The table lists the density and mean nearest-neighbour distance of 13 crystals that contain phosphorus, calculated with PET-OMAD-S in UPET. Unlike the other columns, the mean atomic mass comes from the formula alone.

```
crystal            density (g/cm³)  mean atomic mass (u)  mean nearest-neighbour distance (Å)
Li6AsP (P-6m2)                2.04                 18.44                                 2.48
Mg2Be4P3N (Cm)                2.52                 19.16                                 2.05
Al2GaP3 (C222_1)              2.95                 36.10                                 2.36
Al5InP6 (Cm)                  2.84                 36.30                                 2.38
AlGa2P3 (Cm)                  3.55                 43.23                                 2.36
Al2Ga2As3P (Pm)               4.21                 56.14                                 2.41
In3BP3N (Amm2)                5.06                 57.77                                 2.09
Al2In3AsP4 (R3m)              4.16                 59.72                                 2.44
AlIn3AsP3 (Aem2)              4.54                 67.41                                 2.45
AlIn5AsP5 (P3m1)              4.60                 69.24                                 2.51
In6AsP5 (R3)                  4.92                 76.56                                 2.55
Sc3Ir2RuP3 (Amm2)             8.94                 79.26                                 2.50
TaAsP (P2/c)                  9.54                 95.62                                 2.51
```

A larger mean nearest-neighbour distance tends to go with a higher mean atomic mass. Exceptions exist. For Li6AsP, the mean nearest-neighbour distance is 2.48 Å and the mean atomic mass 18.44 u, for In3BP3N they are 2.09 Å and 57.77 u, so the mean nearest-neighbour distance of Li6AsP is larger while its mean atomic mass is lower. At 2.55 Å, the mean nearest-neighbour distance of In6AsP5 is the largest in the table. At 2.05 Å, that of Mg2Be4P3N is the smallest.